## Calculated substitution energy, change in volume per atom and distance to the site's neighbours of point defects in crystals that contain potassium

For 12 point defects in crystals that contain potassium we calculated the substitution energy, change in volume per atom and distance to the site's neighbours with PET-OMAD-S in UPET, and the results are in the table below.

| crystal | crystal structure | defect | substitution energy (eV) | change in volume (%) | mean distance to neighbours (Å) |
|---|---|---|---|---|---|
| K2Ag8Te3Se3 | Pmm2 | Ba-doped, cell of 32 atoms | −2.113 | −0.33 | 3.8822 |
| KHg2 | Imma | Na-doped, cell of 24 atoms | 0.145 | −1.98 | 3.7011 |
| K4Na4AsPCl2 | Pm | Te-doped, cell of 24 atoms | 1.028 | 2.52 | 3.3604 |
| KBi2 | cubic Laves | Sb-doped, cell of 24 atoms | 0.073 | −0.71 | 3.3031 |
| KAu4Sn2 | I4/mcm | La-doped, cell of 28 atoms | −1.192 | −1.39 | 3.2947 |
| K4PCl | R-3m | S-doped, cell of 24 atoms | −2.392 | −0.85 | 3.2120 |
| KGa3 | F222 | Pb-doped, cell of 24 atoms | 0.506 | 4.08 | 2.9078 |
| KLaTi2O6 | Amm2 | Bi-doped, cell of 40 atoms | 3.718 | 0.52 | 2.7333 |
| K2AgBiSb2 | P-4m2 | Ge-doped, cell of 24 atoms | −0.231 | −2.02 | 2.7227 |
| KAlTe2 | I4/mcm | Ge-doped, −2% biaxial strain in the (001) plane, cell of 32 atoms | 1.361 | −0.06 | 2.6804 |
| KNbSe2 | P6_3/mmc | As-doped, −2% biaxial strain in the (0001) plane, cell of 32 atoms | 1.166 | 0.11 | 2.6038 |
| KMo3Se3 | P6_3/m | P-doped, cell of 28 atoms | 0.831 | −0.18 | 2.5051 |

The highest substitution energy in the table belongs to Bi-doped KLaTi2O6 (3.718 eV), the lowest substitution energy to S-doped K4PCl (−2.392 eV). On the whole, the change in volume per atom and the substitution energy go up together: a larger change in volume per atom tends to come with a higher substitution energy. Ba-doped K2Ag8Te3Se3 and Na-doped KHg2 go the other way. Although the change in volume per atom of Ba-doped K2Ag8Te3Se3 (−0.33 %) is larger than that of Na-doped KHg2 (−1.98 %), the substitution energy of Ba-doped K2Ag8Te3Se3 (−2.113 eV) is lower than that of Na-doped KHg2 (0.145 eV). The defect energies refer to neutral defects, with atoms taken from or given to the pure elements.